Computed band gaps of crystals of space group I-4

AM05 calculations in SIESTA gave the band gaps listed here for 10 crystals of space group I-4. The structures used here came from an earlier relaxation with PBE. The mean atomic mass came from the formula, not from the calculations.

| crystal | mean atomic mass (u) | band gap (eV) |
|---|---|---|
| Ta5Nb5Si6 | 96.11 | 0.00 |
| Al4GaSb5 | 78.65 | 1.02 |
| Al4GaAs5 | 55.23 | 1.54 |
| HfGe2SnO8 | 47.54 | 1.94 |
| HfNbGe2O8 | 45.39 | 0.00 |
| ZrHfGe2O8 | 45.25 | 3.68 |
| HfTiGe2O8 | 41.63 | 2.58 |
| Al4GaP5 | 33.25 | 1.55 |
| Al2GaBN4 | 23.82 | 3.00 |
| SiO2 | 20.03 | 6.11 |

In most pairs of crystals, the one with the higher mean atomic mass had the smaller band gap. The comparison of Al4GaAs5 with HfNbGe2O8 ran the other way. With 55.23 u against 45.39 u, Al4GaAs5 had the higher mean atomic mass, yet its band gap of 1.54 eV was larger than the 0.00 eV of HfNbGe2O8.